## Computed lattice parameter a and bulk modulus for crystals with the cubic Laves structure

Listed below are 10 crystals with the cubic Laves structure together with their lattice parameter a and bulk modulus. These values were obtained from calculations with MACE-MPA-0 performed in MACE.

| crystal | a (Å) | bulk modulus (GPa) |
|---|---|---|
| KSb2 | 9.188 | 35.37 |
| LuMg2 | 8.443 | 41.40 |
| KAs2 | 8.346 | 51.53 |
| CaAl2 | 7.980 | 56.61 |
| LiAg2 | 7.869 | 46.46 |
| ScAl2 | 7.599 | 97.98 |
| ZrZn2 | 7.372 | 96.67 |
| ThNi2 | 7.354 | 108.27 |
| MgRu2 | 7.275 | 166.28 |
| V2Mo | 6.984 | 210.64 |

Of the crystals in the table, KSb2 had the largest lattice parameter a, at 9.188 Å, and V2Mo the smallest, at 6.984 Å. Crystals with a larger lattice parameter a generally had a lower bulk modulus. An exception to this tendency was KAs2: its lattice parameter a was larger than that of LiAg2 (8.346 Å against 7.869 Å), yet its bulk modulus was higher (51.53 GPa against 46.46 GPa).